### Computed effective electron mass and band gap for crystals that contain tellurium

The table brings together 14 crystals that contain tellurium and their effective electron mass and band gap, every figure the result of a calculation with WC, run in FLEUR. Each structure had first been relaxed with PBE, a separate method from that used for the calculations themselves.

| crystal | structure | electron mass (mₑ) | band gap (eV) |
|---|---|---|---|
| ZnGaInTe4 | I-4 | 0.085 | 0.80 |
| MgZnTe2 | P-4m2 | 0.117 | 1.36 |
| ZnBeTeSe | P3m1 | 0.137 | 1.18 |
| MgTe | zinc blende | 0.163 | 2.20 |
| YBiTeO2 | I4mm | 0.173 | 0.67 |
| LaAgTeSe | P2_1/c | 0.254 | 0.61 |
| K8Te3Se | Pm-3m | 0.306 | 2.00 |
| Ba2TeO | P3m1 | 0.343 | 1.25 |
| LaAgTeS | P2_1/c | 0.361 | 0.65 |
| ZnPbTeSe | P3m1 | 0.386 | 0.67 |
| ScBiSb2Te4Se2 | Pm | 0.401 | 0.72 |
| ZnPbTeSe | R3m | 0.447 | 0.62 |
| B2TeS2 | I4_1md | 0.931 | 1.74 |
| LiYTe2 | R3m | 2.442 | 1.50 |

For effective electron mass, LiYTe2 sits at the upper end of the table with 2.442 mₑ and ZnGaInTe4 at the lower end with 0.085 mₑ. The effective electron mass and the band gap show no clear relation to each other here.